For 10 crystals of two elements, the formation energy and density of states near the Fermi level were calculated with LDA in CP2K 2026.2 and are given below.

```
crystal               formation energy (eV/atom)  DOS within 0.2 eV of the Fermi level (states/eV per atom)
SnH4 (Cmcm)                                0.071                                                      0.135
Sn2C3 (R3m)                                1.359                                                      0.147
AgSn (R-3m)                                0.096                                                      0.317
Hg2Ge (antifluorite)                       0.177                                                      0.352
Cu2Sn3 (P6_3/mmc)                          0.048                                                      0.382
AlIn (Cmmm)                                0.195                                                      0.445
FeSe2 (P6_3/mmc)                          -0.235                                                      0.456
LaCu2 (P6/mmm)                            -0.168                                                      0.568
YNi5 (P6/mmm)                             -0.343                                                      1.007
V3S2 (R32)                                -0.721                                                      1.122
```

V3S2 marks the upper end of the density of states near the Fermi level range with 1.122 states/eV per atom, and SnH4 the lower end with 0.135 states/eV per atom. Where the formation energy is higher, the density of states near the Fermi level is usually lower. The trend does not hold for AlIn compared with SnH4. With a formation energy of 0.195 eV/atom against 0.071 eV/atom, AlIn still has the higher density of states near the Fermi level, 0.445 states/eV per atom against 0.135 states/eV per atom. Of the entries, 4 contain tin. Their mean density of states near the Fermi level is 0.245 states/eV per atom, compared with 0.658 states/eV per atom for the remainder.